We calculated density of states near the Fermi level and work function for 12 films with (110) faces. All values come from r2SCAN+rVV10 calculations carried out in VASP 6.6.1. The crystal structures used here had been relaxed beforehand with r2SCAN.

```
crystal        crystal structure    film  DOS within 0.2 eV of the Fermi level (states/eV per atom)  work function (eV)
RhO2(110)                 rutile   6.3 Å                                                        0.7               6.662
PdAsSe(110)                P2_13   8.6 Å                                                        0.4               5.207
NiIrSiGe(110)               Pmm2   4.5 Å                                                        0.6               5.046
Ir(110)                      fcc  16.3 Å                                                        1.1               5.041
CdO(110)               rock salt   8.3 Å                                                        0.1               4.962
HfTaB2(110)               P4/mmm   4.7 Å                                                        0.5               4.949
Ta(110)                      bcc  11.6 Å                                                        1.3               4.931
NiRu(110)                 P4/mmm   9.0 Å                                                        1.4               4.928
ZnNi(110)                 P4/mmm   9.4 Å                                                        0.5               4.565
LiPd2Ge(110)             Heusler  10.6 Å                                                        0.4               4.246
LiSc2Pt(110)             Heusler   9.2 Å                                                        1.0               3.848
SrPd2BiP(110)               I4mm   6.6 Å                                                        0.4               3.631
```

Among these crystals, NiRu(110) has the highest density of states near the Fermi level, 1.4 states/eV per atom, and CdO(110) has the lowest, 0.1 states/eV per atom. Within this set, there is no evident tendency linking density of states near the Fermi level with work function. Averaged over the 3 crystals that contain palladium, the density of states near the Fermi level is 0.4 states/eV per atom, while the remaining crystals average 0.8 states/eV per atom.